This table covers 8 crystals of the Cu3Au type. For each it gives Poisson's ratio, lattice parameter a and elastic constant C44, as calculated with PBEsol using the unnamed code.

| crystal | Poisson's ratio | a (Å) | C44 (GPa) |
|---|---|---|---|
| TaPt3 | 0.37 | 3.952 | 79.7 |
| NbPt3 | 0.35 | 3.951 | 98.1 |
| LuMg3 | 0.34 | 4.565 | 41.8 |
| MnPd3 | 0.32 | 3.854 | 102.0 |
| VPt3 | 0.30 | 3.870 | 155.0 |
| AgRu3 | 0.30 | 3.837 | 144.4 |
| Co3W | 0.26 | 3.550 | 209.9 |
| MnAl3 | 0.25 | 3.816 | 81.2 |

The Poisson's ratio and the lattice parameter a tend to go together. A higher Poisson's ratio usually comes with a larger lattice parameter a. This does not hold for TaPt3 and LuMg3. TaPt3 has the higher Poisson's ratio of the two, 0.37 against 0.34. Its lattice parameter a of 3.952 Å is smaller than the 4.565 Å of LuMg3. The 3 crystals that contain platinum have a mean Poisson's ratio of 0.34. The rest average 0.29. At 0.37, the Poisson's ratio of TaPt3 is the highest here. The Poisson's ratio of MnAl3, 0.25, is the lowest. The Poisson's ratio climbs steadily in the series VPt3 0.30, NbPt3 0.35, TaPt3 0.37, in which one element moves down its group.